Each of the 13 crystals of space group P3m1 that contain carbon in the table has its basal-plane phonon-limited resistivity at 300 K, lattice parameter a and Fermi velocity listed, as calculated with PBEsol in the unnamed plane-wave code.

```
crystal	basal-plane phonon-limited resistivity at 300 K (μΩ cm)	a (Å)	mean Fermi velocity (×10⁵ m/s)
NbAlPC	32.26	3.69	5.35
TaMoCS	30.31	3.05	5.20
TaSiC2	70.84	3.21	3.35
HfMoC	103.17	3.10	2.19
TaMoAsC	65.48	3.06	3.12
TaMoCO	49.42	2.88	3.82
TaWC	11.75	3.07	6.72
NbMoSiC	85.53	2.97	2.75
NbVBC	13.83	3.23	5.32
TaNbC	22.55	3.10	3.45
WMoSiC	26.62	2.96	4.47
VMoC	12.29	2.95	4.71
NbWCN	21.75	2.92	3.92
```

- For the basal-plane phonon-limited resistivity at 300 K, the two ends of the table are TaWC at 11.75 μΩ cm and HfMoC at 103.17 μΩ cm.
- The basal-plane phonon-limited resistivity at 300 K and the Fermi velocity tend to move in opposite directions: a higher basal-plane phonon-limited resistivity at 300 K usually comes with a lower Fermi velocity.
- The tendency does not hold for NbAlPC and NbWCN. The basal-plane phonon-limited resistivity at 300 K of NbAlPC is higher, at 32.26 μΩ cm against 21.75 μΩ cm, but its Fermi velocity is higher: 5.35 ×10⁵ m/s against 3.92 ×10⁵ m/s.
- For the 3 crystals that contain tungsten, the mean basal-plane phonon-limited resistivity at 300 K is 20.04 μΩ cm. For all other crystals it is 48.57 μΩ cm.

These results do not show that each crystal can be made. Some of them exist only on paper.